# Computed density, formation energy and volume per atom of crystals that contain indium

I calculated the density, formation energy and volume per atom of 9 crystals that contain indium with PBEsol, using VASP, and collected the results in the following table.

| crystal | density (g/cm³) | formation energy (eV/atom) | volume per atom (Å³) |
|---|---|---|---|
| ScInAu2 (Heusler) | 12.30 | -0.6648 | 18.681 |
| HfIn (Pnma) | 11.13 | -0.0480 | 21.887 |
| GaIn2N3 (Pm) | 6.73 | -0.1743 | 14.040 |
| Ti4AlInN2 (P-3m1) | 5.58 | -1.2631 | 13.450 |
| Na3In2CoO6 (C2/m) | 5.48 | -1.5630 | 11.445 |
| Al3In3Sb5As (Pm) | 5.00 | -0.1085 | 30.666 |
| Ga2InSbP2 (P3m1) | 4.95 | -0.1275 | 24.484 |
| LiIn (R-3m) | 4.88 | -0.1968 | 20.727 |
| AlIn3P4 (I2_12_12_1) | 4.28 | -0.2909 | 24.025 |

I found that a larger volume per atom usually went together with a higher formation energy. Ga2InSbP2 and HfIn went against this. With 24.484 Å³, Ga2InSbP2 had a larger volume per atom than HfIn, which had 21.887 Å³. Even so, the formation energy of Ga2InSbP2, -0.1275 eV/atom, was lower than that of HfIn, -0.0480 eV/atom. A second departure from the tendency appeared for AlIn3P4 against GaIn2N3. The larger volume per atom belonged to AlIn3P4 (24.025 Å³, compared with 14.040 Å³ for GaIn2N3), but the formation energy we calculated for AlIn3P4 (-0.2909 eV/atom) is lower than that for GaIn2N3 (-0.1743 eV/atom). Of all the crystals in the table, HfIn had the highest formation energy (-0.0480 eV/atom), and Na3In2CoO6 had the lowest formation energy (-1.5630 eV/atom).